Outward shift of the neighbours and maximum gap near the Fermi level of point defects in crystals that contain cadmium

The table below lists 8 point defects in crystals that contain cadmium with their outward shift of the neighbours and maximum gap near the Fermi level, all calculated with PBEsol in VASP.

| crystal | crystal structure | defect | mean outward shift of neighbours (Å) | max. gap near the Fermi level (eV) |
|---|---|---|---|---|
| MgCdF4 | P4/mmm | Cd-on-Mg antisite, cell of 24 atoms | 0.11 | 3.5 |
| Zn5Cd3Se4S4 | Cm | Zn-on-Cd antisite (site 1 of 3), cell of 32 atoms | -0.14 | 1.1 |
| Lu2CdS4 | spinel | S-on-Cd antisite, cell of 28 atoms | -0.01 | 0.9 |
| CdHgPI | Pmm2 | I vacancy, cell of 31 atoms | 0.22 | 0.9 |
| CdTe | wurtzite | Cd-on-Te antisite, cell of 36 atoms | 0.04 | 0.8 |
| Cd4Te3Se | P3m1 | Se vacancy, cell of 31 atoms | -0.20 | 0.6 |
| MgZnCd2O4 | Pm | Zn-on-Cd antisite (site 1 of 2), cell of 32 atoms | -0.18 | 0.5 |
| Cd4TeSe2S | Pm | Te-on-Se antisite (site 2 of 2), −1% biaxial strain in the (001) plane, cell of 32 atoms | 0.13 | 0.2 |

If we compare the maximum gap near the Fermi level with the outward shift of the neighbours, no consistent pattern appears for these crystals. The maximum gap near the Fermi level ranges from 0.2 eV for the Te-on-Se antisite in Cd4TeSe2S up to 3.5 eV for the Cd-on-Mg antisite in MgCdF4.